Results for crystals that contain manganese: maximum atomic spin moment and minimum direct gap

Listed here are the maximum atomic spin moment and minimum direct gap of 9 crystals that contain manganese. Each value was computed with r2SCAN in GPAW.

| crystal | structure | max. spin moment of an atom (μB) | minimum direct gap (eV) |
|---|---|---|---|
| NaMnBi | P4/nmm | 4.09 | 0.89 |
| KMnBi | P4/nmm | 4.17 | 0.93 |
| MnHO2 | P2_1/c | 3.62 | 1.52 |
| MnGa2O4 | spinel | 4.36 | 1.57 |
| TiMnO3 | R-3 | 4.34 | 1.89 |
| MnGeO3 | R-3 | 4.41 | 1.95 |
| MnSiN2 | Pna2_1 | 4.17 | 2.68 |
| CsMnI3 | P6_3/mmc | 4.36 | 2.84 |
| MnF2 | P4_2/mnm | 4.50 | 2.85 |

Of these crystals, MnF2 has the largest maximum atomic spin moment, at 4.50 μB. MnHO2 has the smallest maximum atomic spin moment, at 3.62 μB. In general, the larger the maximum atomic spin moment, the larger the minimum direct gap. Compare MnGa2O4 and MnSiN2. The maximum atomic spin moment is larger for MnGa2O4 (4.36 μB) than for MnSiN2 (4.17 μB). The minimum direct gap is smaller for MnGa2O4 (1.57 eV) than for MnSiN2 (2.68 eV).